Below are the band gap and minimum optical phonon frequency of 8 crystals that contain sulfur. We calculated them with optB88-vdW, using CP2K.

```
crystal    structure  band gap (eV)  min. optical phonon at Γ (cm⁻¹)
PtSnS4          C2/m           0.61                               97
Pt4Se5S3        P3m1           0.00                               24
GeSb2S4        I-4m2           0.00                             −183
Li2GaInS4        I-4           2.33                              101
SnSeS          P-3m1           0.57                               28
La2WS6           R-3           0.00                             −159
Li3NbS4        P-43m           2.71                               96
HfPtSe2S2         Pm           0.59                               67
```

Here band gap and minimum optical phonon frequency mostly rise together. A larger band gap usually comes with a higher minimum optical phonon frequency. Li3NbS4 is an exception. Its band gap is larger than that of PtSnS4 (2.71 eV against 0.61 eV). Yet its minimum optical phonon frequency is lower: 96 cm⁻¹ against 97 cm⁻¹.

Some frequencies in the table are negative. By convention these are imaginary frequencies. Where one appears, the structure is not stable in this form.